Crystals that contain indium and their calculated maximum atomic spin moment and Fermi velocity

For 6 crystals that contain indium, the maximum atomic spin moment and Fermi velocity were obtained from PBEsol calculations carried out in SIESTA, and the results are compiled below. The mean atomic mass column is determined by the formula of each crystal, not by the calculations.

```
crystal,max. spin moment of an atom (μB),mean atomic mass (u),mean Fermi velocity (×10⁵ m/s)
InNi3 (Cu3Au type),0.088,72.72,1.976
InNi3 (Pmmm),0.287,72.72,2.200
VInSnC (P3m1),0.630,74.12,2.939
InCoNiCu (F-43m),1.004,74.00,2.090
InCoAu2 (P3m1),1.496,141.92,2.734
CrInCuRu (P4mm),3.005,82.86,2.241
```

The Fermi velocities range from 1.976 ×10⁵ m/s for InNi3 (Cu3Au type) to 2.939 ×10⁵ m/s for VInSnC. A broad positive correlation between Fermi velocity and mean atomic mass is observed, with a higher Fermi velocity mostly going together with a higher mean atomic mass. One counterexample is found in InNi3 (Pmmm), whose Fermi velocity is higher than that of InCoNiCu (2.200 ×10⁵ m/s against 2.090 ×10⁵ m/s) while its mean atomic mass is lower (72.72 u against 74.00 u). For the 3 crystals that contain nickel, the Fermi velocity averages 2.089 ×10⁵ m/s, against 2.638 ×10⁵ m/s for all other entries.